# Sheets that contain sulfur compared by mean nearest-neighbour distance and band gap

This table holds calculated values of mean nearest-neighbour distance and band gap for 12 sheets that contain sulfur. The calculations used rev-vdW-DF2 and were run in Quantum ESPRESSO.

```
crystal                   form  mean nearest-neighbour distance (Å)  band gap (eV)
Bi3SbTe4S2        single layer                                 2.94            0.9
SnBiSbS4          single layer                                 2.78            0.7
SnTeS             single layer                                 2.75            0.0
SnSeS                 2 layers                                 2.66            0.8
GaIn5Se4S2        single layer                                 2.57            1.4
ZrS2                  4 layers                                 2.57            0.9
PdPtTeS               2 layers                                 2.48            0.0
TaS2        parallel, S over S                                 2.47            0.0
WSeS              single layer                                 2.46            1.7
ZnSiS3            single layer                                 2.31            0.0
YVS6                  2 layers                                 2.29            0.0
WS3                   2 layers                                 2.22            1.0
```

Of all entries, Bi3SbTe4S2 has the largest mean nearest-neighbour distance, 2.94 Å, and WS3 the smallest, 2.22 Å. In these data, the mean nearest-neighbour distance does not follow the band gap in any clear way.